**Computed linear thermal expansion coefficient at 300 K, volume per atom and Grüneisen parameter of crystals that contain oxygen**

The table lists 12 crystals that contain oxygen with their linear thermal expansion coefficient at 300 K, volume per atom and Grüneisen parameter. We calculated these values with PET-OMAD-S, using UPET. Calculations of this kind do not establish that each crystal can be made. Some of these crystals exist only on paper.

| crystal | structure | linear thermal expansion at 300 K (×10⁻⁶/K) | volume per atom (Å³) | Grüneisen parameter at 300 K |
|---|---|---|---|---|
| MgSiO3 | R-3 | 6.8 | 8.849 | 1.311 |
| LaYV2O8 | I-4m2 | 2.8 | 14.225 | 0.416 |
| Al2InCu3O6 | C2/m | 6.5 | 11.057 | 1.066 |
| Zr2SiGeO8 | I-4 | 4.9 | 10.088 | 1.134 |
| ZnCdO2 | R3m | 3.4 | 13.813 | 0.470 |
| CaMg3O4 | Pm-3m | 13.9 | 10.638 | 1.901 |
| NaSbO3 | R-3 | 15.1 | 13.249 | 1.215 |
| ZnGeO3 | R-3 | 7.2 | 9.914 | 1.215 |
| Ba2HfO4 | I4/mmm | 9.4 | 16.402 | 1.462 |
| AlIn2Cu3O6 | C2/m | 6.8 | 12.299 | 1.083 |
| HfGeO4 | I4_1/a | 4.9 | 10.223 | 1.117 |
| TiSO | P2_13 | 7.3 | 12.887 | 1.270 |

A larger linear thermal expansion coefficient at 300 K usually goes with a larger Grüneisen parameter in this set. Compare NaSbO3 with MgSiO3. The linear thermal expansion coefficient at 300 K is larger for NaSbO3 (15.1 ×10⁻⁶/K against 6.8 ×10⁻⁶/K). The Grüneisen parameter is smaller for NaSbO3 (1.215 against 1.311).